## Table of densities for crystals of space group P6/mmm

The table lists the densities of 9 crystals of space group P6/mmm, calculated with revPBE in VASP 6.6.1. The column of mean atomic mass is taken from the formula of each crystal.

| crystal | density (g/cm³) | mean atomic mass (u) |
|---|---|---|
| Zn | 6.7 | 65.38 |
| Ru | 11.8 | 101.07 |
| Al | 2.6 | 26.98 |
| Ti | 4.5 | 47.87 |
| Pd | 11.1 | 106.42 |
| Cd | 7.5 | 112.41 |
| CeRh3B2 | 9.6 | 78.41 |
| Se | 6.0 | 78.97 |
| Re | 20.2 | 186.21 |

Of the crystals listed, Re has the highest density, at 20.2 g/cm³, and Al the lowest, at 2.6 g/cm³. The mean atomic mass and the density mostly rise together across the table. Cd runs against this: its mean atomic mass is higher than that of Ru (112.41 u against 101.07 u), yet its density is lower (7.5 g/cm³ against 11.8 g/cm³). Cd is less dense than Ru although its atoms are heavier. The reason is the larger volume per atom, 24.9 Å³ against 14.3 Å³, since density is the mean atomic mass divided by the volume per atom.